**Calculated density of states near the Fermi level and defect formation energy of point defects in crystals that contain nickel**

Calculations with PBEsol in Quantum ESPRESSO have now been completed for 8 point defects in crystals that contain nickel, and the table presents the resulting density of states near the Fermi level and defect formation energy.

```
crystal	crystal structure	defect	DOS within 0.4 eV of the Fermi level (states/eV per atom)	defect formation energy (eV)
NiSi2	fluorite	N interstitial, cell of 25 atoms	0.26	1.606
Ta2CoNiSi2	R3m	Co vacancy, cell of 23 atoms	0.29	0.915
YNi2B2C	I4/mmm	B vacancy, cell of 29 atoms	0.32	2.264
Al6Ni2IrRu3	P4mm	Al-on-Ni antisite (site 2 of 2), cell of 24 atoms	0.36	1.251
Al6CoNi2Ru3	P-3m1	Al vacancy (next to 6 Al, 3 Co, 1 Ni and 4 Ru), cell of 35 atoms	0.36	3.801
Al8Cd2NiPt	P2/m	Cd vacancy (site 2 of 2), cell of 23 atoms	0.37	0.380
NiCu3	Cmmm	Cu-on-Ni antisite, cell of 32 atoms	0.51	-0.028
ZrZnNi4	F-43m	Zr-on-Zn antisite, cell of 24 atoms	0.71	-0.048
```

- At the upper end of the range, the Al vacancy in Al6CoNi2Ru3 reaches a defect formation energy of 3.801 eV. At the lower end stands the Zr-on-Zn antisite in ZrZnNi4, with -0.048 eV.
- In general, the higher the density of states near the Fermi level, the lower the defect formation energy, with some exceptions.
- One departure from the trend concerns the Al vacancy in Al6CoNi2Ru3 and the Co vacancy in Ta2CoNiSi2. With a density of states near the Fermi level of 0.36 states/eV per atom, the Al vacancy in Al6CoNi2Ru3 lies above the Co vacancy in Ta2CoNiSi2 at 0.29 states/eV per atom, but its defect formation energy, 3.801 eV, is higher than that of the Co vacancy in Ta2CoNiSi2, 0.915 eV.

The energies listed are for neutral defects, the atoms being exchanged with the pure elements.